Table: effective hole mass, minimum direct gap and formation energy for crystals of four elements

Here are the calculated effective hole mass, minimum direct gap and formation energy for 14 crystals of four elements, obtained with PBE in Quantum ESPRESSO 7.5.

| crystal | structure | hole mass (mₑ) | minimum direct gap (eV) | formation energy (eV/atom) |
|---|---|---|---|---|
| Sr2ZrHfO6 | I4/m | 2.26 | 3.9 | -3.34 |
| CaZnCdTe3 | P3m1 | 0.44 | 0.8 | -0.72 |
| LaY2NbO7 | Cmcm | 1.94 | 3.1 | -3.32 |
| MgZn2CdO4 | Amm2 | 0.54 | 0.8 | -1.57 |
| Ca2SeSO6 | Pmn2_1 | 2.91 | 4.3 | -1.99 |
| MgZn2CdO4 | Cm | 0.59 | 0.8 | -1.59 |
| Ga2In4AsP5 | Pm | 0.09 | 0.3 | -0.28 |
| NaLiTa2S6 | R3 | 1.02 | 1.1 | -0.95 |
| Sr2HfSnO6 | P4/m | 1.18 | 3.7 | -2.79 |
| Al2Ga3AsP4 | Imm2 | 0.34 | 1.4 | -0.49 |
| YScGaN3 | I4mm | 0.41 | 0.6 | -1.09 |
| SiGe2PbS5 | Cm | 0.54 | 1.2 | -0.28 |
| ScZnInO4 | R3m | 2.00 | 1.8 | -2.17 |
| Sc8AlInN10 | P-1 | 0.48 | 1.1 | -1.58 |

Of the crystals in the table, Ca2SeSO6 has the largest minimum direct gap, 4.3 eV, and Ga2In4AsP5 the smallest minimum direct gap, 0.3 eV. In most cases, the crystal with the larger effective hole mass also has the larger minimum direct gap.

Compare MgZn2CdO4 (Cm) with Al2Ga3AsP4: effective hole mass 0.59 mₑ against 0.34 mₑ, minimum direct gap 0.8 eV against 1.4 eV. The effective hole mass of MgZn2CdO4 (Cm) is larger, and still its minimum direct gap is smaller. Of the crystals, 7 contain oxygen. Their mean minimum direct gap is 2.6 eV, that of the others 0.9 eV.